### Crystals that contain molybdenum: volume per atom, formation energy and density

Here are volume per atom, formation energy and density for 17 crystals that contain molybdenum. None of these are measured. They were calculated with PBE in CP2K 2026.2. Unlike the other columns, the mean atomic mass is not computed. The formula gives it.

| crystal | structure | volume per atom (Å³) | formation energy (eV/atom) | mean atomic mass (u) | density (g/cm³) |
|---|---|---|---|---|---|
| Na2MoO4 | spinel | 14.1 | −2.0593 | 29 | 3.5 |
| IrMoO5 | Amm2 | 13.2 | −1.2546 | 53 | 6.6 |
| Zr3Mo3C2N4 | P3m1 | 11.6 | −0.6545 | 53 | 7.6 |
| ZrMoN2 | P4/mmm | 11.1 | −0.9640 | 54 | 8.0 |
| MoC | P6_3mc | 12.1 | 0.1994 | 54 | 7.4 |
| TaVMoSi6 | P2 | 13.7 | −0.4691 | 55 | 6.7 |
| CrWMo2N4 | P-3m1 | 9.7 | −0.4166 | 60 | 10.3 |
| Ir3MoO8 | C2/m | 11.0 | −1.0670 | 67 | 10.0 |
| Mo2N | R-3m | 12.2 | −0.2520 | 69 | 9.4 |
| WMoC2 | P3m1 | 12.7 | 0.3751 | 76 | 10.0 |
| Al3CuIrMo3 | P3m1 | 15.9 | −0.0927 | 78 | 8.1 |
| WMoSi2Ge2 | Amm2 | 14.5 | −0.1507 | 80 | 9.2 |
| VMo3 | Cmmm | 15.3 | −0.0704 | 85 | 9.2 |
| RuMo7 | P2/m | 15.7 | 0.0591 | 97 | 10.2 |
| TaWMoAsP2 | Cm | 15.6 | −0.5021 | 100 | 10.6 |
| TaMo3 | R-3m | 16.4 | −0.0981 | 117 | 11.9 |
| W7Mo | C2/m | 16.0 | 0.0004 | 173 | 18.0 |

Sort the crystals by mean atomic mass. The volume per atom then mostly rises along the list. So a higher mean atomic mass tends to go with a larger volume per atom. The tendency does not hold for Ir3MoO8 and Na2MoO4. The mean atomic mass is 67 u for Ir3MoO8 and 29 u for Na2MoO4. The volume per atom is 11.0 Å³ for Ir3MoO8 and 14.1 Å³ for Na2MoO4, so smaller for Ir3MoO8. The volume per atom ranges from 9.7 Å³ for CrWMo2N4 to 16.4 Å³ for TaMo3.